# Table of minimum direct gap and effective electron mass: crystals that contain lithium

The minimum direct gap and effective electron mass below were calculated for 7 crystals that contain lithium with LDA, using Elk 10.4.9. The geometries come from an earlier relaxation with PBEsol.

| crystal | minimum direct gap (eV) | electron mass (mₑ) |
|---|---|---|
| LiCl (rock salt) | 6.216 | 0.46 |
| LiF (rock salt) | 8.954 | 0.91 |
| LiSbTe2 (R-3m) | 0.697 | 0.14 |
| LiSbSe2 (R-3m) | 0.522 | 0.16 |
| Li2O (antifluorite) | 5.405 | 0.51 |
| LiSbS2 (R-3m) | 0.880 | 0.26 |
| KLi2Sb (Heusler) | 1.687 | 0.48 |

The largest minimum direct gap belongs to LiF (8.954 eV), the smallest to LiSbSe2 (0.522 eV). By and large, the crystals with the larger minimum direct gap are also those with the larger effective electron mass. LiCl and Li2O break the pattern. The minimum direct gap of LiCl is larger (6.216 eV against 5.405 eV), but its effective electron mass is smaller (0.46 mₑ against 0.51 mₑ). Replacing one element by its heavier group neighbours gives no steady trend in minimum direct gap: LiSbS2 0.880 eV, LiSbSe2 0.522 eV, LiSbTe2 0.697 eV. Mean minimum direct gap: 0.947 eV for the 4 crystals that contain antimony, 6.858 eV for the rest.